Films with (010) faces that contain arsenic: computed mean nearest-neighbour distance, density of states near the Fermi level, surface energy and work function

The table lists the mean nearest-neighbour distance, density of states near the Fermi level, surface energy and work function of 8 films with (010) faces that contain arsenic, which we calculate with r2SCAN in the unnamed plane-wave code.

\begin{tabular}{lrrrrrr}
\hline
crystal & crystal structure & film & mean nearest-neighbour distance (Å) & DOS within 0.2 eV of the Fermi level (states/eV per atom) & surface energy (J/m²) & work function (eV) \\
\hline
MoAs2(010) & C2/m & 8.2 Å & 2.5435 & 0.56 & 1.48 & 4.685 \\
GaCoCuAs(010) & Pmn2\_1 & 5.8 Å & 2.3860 & 0.67 & 1.69 & 4.584 \\
TaAsP(010) & C2/m & 5.0 Å & 2.4323 & 0.62 & 1.96 & 4.676 \\
Sc6As2S(010) & C2/m & 7.4 Å & 2.5971 & 1.06 & 1.42 & 3.168 \\
GaNiPdAs(010) & Pmn2\_1 & 16.9 Å & 2.3990 & 0.43 & 1.37 & 4.927 \\
VCrAs2(010) & Pmc2\_1 & 18.5 Å & 2.3769 & 0.65 & 2.22 & 3.407 \\
Nb4As3P(010) & Cm & 8.5 Å & 2.5209 & 0.60 & 2.52 & 4.486 \\
Nb2AsP(010) & Imm2 & 15.3 Å & 2.5370 & 0.40 & 2.63 & 4.608 \\
\hline
\end{tabular}

Crystals with a higher density of states near the Fermi level mostly have a smaller work function. A comparison of MoAs2(010) and Nb2AsP(010) runs against this tendency. MoAs2(010) has the higher density of states near the Fermi level of the two (0.56 states/eV per atom against 0.40 states/eV per atom), while its work function (4.685 eV) is larger than that of Nb2AsP(010) (4.608 eV). Among the crystals, GaNiPdAs(010) reaches the largest work function with 4.927 eV, while Sc6As2S(010) shows the smallest work function with 3.168 eV.